The table below lists the lattice parameter a and formation energy of 10 crystals of space group P4/mmm. All values were calculated with vdW-DF in SIESTA.

| crystal | a (Å) | formation energy (eV/atom) |
|---|---|---|
| TiNbAl2Ru4 | 4.393 | -0.727 |
| Ba2ZrTiO6 | 4.189 | -3.583 |
| LiMgH2 | 3.819 | -0.086 |
| Mn2Cr2C | 3.767 | 0.119 |
| CaF2 | 3.762 | -4.150 |
| ZrNbC2 | 3.284 | -0.850 |
| ZrHfN2 | 3.268 | -1.923 |
| HfNbC2 | 3.263 | -0.887 |
| NbAl3Ni2 | 2.910 | -0.524 |
| TaAl3Ni2 | 2.900 | -0.498 |

Among these crystals, the formation energy is highest for Mn2Cr2C, where it reaches 0.119 eV/atom. It is lowest for CaF2, at -4.150 eV/atom. It is natural to ask whether the lattice parameter a and the formation energy are linked. For the crystals in this table, there is no clear sign that they are. LiMgH2 and CaF2 have nearly the same lattice parameter a, 3.819 Å and 3.762 Å, but their formation energy differs clearly: -0.086 eV/atom against -4.150 eV/atom.